This table lists the density of states near the Fermi level, elastic constant C11 and minimum optical phonon frequency of 12 crystals with the Heusler structure that contain gold, calculated with PBE in VASP 6.6.1.

| crystal | DOS within 0.2 eV of the Fermi level (states/eV per atom) | C11 (GPa) | min. optical phonon at Γ (cm⁻¹) |
|---|---|---|---|
| RbNaAu2 | 0.076 | 25.3 | 29.02 |
| ScAuPb2 | 0.893 | 55.3 | 42.99 |
| AgAuPb2 | 0.410 | 60.9 | 48.98 |
| Ga2AgAu | 0.354 | 63.8 | 62.55 |
| AgAuHg2 | 0.322 | 69.3 | 62.48 |
| InAg2Au | 0.280 | 79.4 | 82.62 |
| ScAuHg2 | 0.435 | 88.4 | 75.21 |
| ScAg2Au | 0.687 | 92.2 | 102.01 |
| Zn2AgAu | 0.244 | 111.1 | 89.09 |
| ScZn2Au | 0.332 | 118.3 | 104.15 |
| Sc2AgAu | 0.824 | 120.3 | 55.97 |
| Ni2AuSn | 0.555 | 155.5 | 126.45 |

In most cases, the crystals with a higher minimum optical phonon frequency also show a higher elastic constant C11. Not every pair fits. The minimum optical phonon frequency of InAg2Au is higher than that of Sc2AgAu (82.62 cm⁻¹ against 55.97 cm⁻¹), and still the elastic constant C11 of InAg2Au is lower (79.4 GPa against 120.3 GPa). At 126.45 cm⁻¹, the minimum optical phonon frequency of Ni2AuSn is the highest minimum optical phonon frequency here. The lowest minimum optical phonon frequency is that of RbNaAu2, at 29.02 cm⁻¹.